### Minimum direct gap and ionisation energy of films that contain oxygen

Each row gives the minimum direct gap and ionisation energy of one of 8 films that contain oxygen, as calculated with PBE in VASP 6.6.1.

| crystal | crystal structure | film | minimum direct gap (eV) | ionisation energy (eV) |
|---|---|---|---|---|
| SiO2(010) | Pna2_1 | 14.3 Å | 3.76 | 8.047 |
| NaVO3(001) | C2/c | 11.2 Å | 2.92 | 6.930 |
| Zn3SO2(110) | Cmc2_1 | 10.4 Å | 1.69 | 6.358 |
| NaNO2(010) | Imm2 | 11.0 Å | 2.05 | 6.299 |
| ZnBeO2(11-20) | P3m1 | 5.9 Å | 2.54 | 6.127 |
| Cu2O(111) | Pn-3m | 12.5 Å | 0.43 | 4.791 |
| CaTiTeO2(11-20) | P3m1 | 3.7 Å | 1.70 | 4.734 |
| CsRbO(11-20) | – | 8 Å, Rb at the surface | 0.41 | 1.826 |

Minimum direct gap and ionisation energy tend to rise together in this table. An exception: ZnBeO2(11-20), with minimum direct gap 2.54 eV, has an ionisation energy of 6.127 eV, while Zn3SO2(110), with minimum direct gap 1.69 eV, has 6.358 eV. So ZnBeO2(11-20) has the larger minimum direct gap, but its ionisation energy is lower. Of all entries, SiO2(010) has the largest minimum direct gap, at 3.76 eV, and CsRbO(11-20) the smallest, at 0.41 eV.